A comparison of films with (010) faces by work function, surface energy and mean nearest-neighbour distance

For this report I calculated the work function, surface energy and mean nearest-neighbour distance of 8 films with (010) faces with PBEsol, using VASP, and the results are collected in the table.

\begin{tabular}{lrrrrr}
\hline
crystal & crystal structure & film & work function (eV) & surface energy (J/m²) & mean nearest-neighbour distance (Å) \\
\hline
Zr2NiPt(010) & Amm2 & 5.1 Å & 3.9 & 2.022 & 2.64 \\
Hf2SiSn(010) & P2\_1/m & 3.9 Å & 4.3 & 1.665 & 2.71 \\
HfPtSi(010) & Pnma & 5.8 Å & 4.6 & 2.533 & 2.51 \\
Zn4Ni3Ag(010) & Cmmm & 6.0 Å & 4.6 & 1.998 & 2.45 \\
Sc4AlInN6(010) & C2/m & 4.7 Å & 3.3 & 3.053 & 2.12 \\
FeCo(010) & Cmmm & 10.0 Å & 5.0 & 2.621 & 2.38 \\
NaCd(010) & Pmmn & 5.2 Å & 3.1 & 0.332 & 3.08 \\
Al3InBi3As(010) & Cm & 6.6 Å & 4.7 & 0.444 & 2.64 \\
\hline
\end{tabular}

As far as I can see, the surface energy tends to be lower where the mean nearest-neighbour distance is larger, with some exceptions. For Zr2NiPt(010) and Zn4Ni3Ag(010), the relation is reversed. The mean nearest-neighbour distance of Zr2NiPt(010) is larger (2.64 Å against 2.45 Å), but its surface energy is higher (2.022 J/m² against 1.998 J/m²). Of all the crystals in the table, Sc4AlInN6(010) has the highest surface energy (3.053 J/m²) and NaCd(010) the lowest (0.332 J/m²).